### Crystals of space group P-6m2 that contain sulfur: computed formation energies

We calculated the formation energies of 13 crystals of space group P-6m2 that contain sulfur. The method was rev-vdW-DF2, and the program was Quantum ESPRESSO. The results are in the table. We did not calculate the mean atomic mass. We read it off the chemical formula.

| crystal | formation energy (eV/atom) | mean atomic mass (u) |
|---|---|---|
| GaBS2 | -0.46 | 36 |
| TiNbS4 | -1.27 | 45 |
| TiMoSe2S2 | -1.01 | 61 |
| GaInS2 | -0.65 | 62 |
| CdSnS2 | -0.36 | 74 |
| TaW2SnS8 | -0.77 | 77 |
| NbReSe2S2 | -0.64 | 84 |
| ZnPbS2 | -0.50 | 84 |
| CdPbS2 | -0.39 | 96 |
| TaWSe2S2 | -0.88 | 98 |
| TaMoTe2S2 | -0.54 | 99 |
| TaMo3Te6S2 | -0.37 | 108 |
| HfTeS | -1.05 | 113 |

We looked for a link between formation energy and mean atomic mass. The table showed none that was clear. The formation energy was highest for CdSnS2 (-0.36 eV/atom) and lowest for TiNbS4 (-1.27 eV/atom).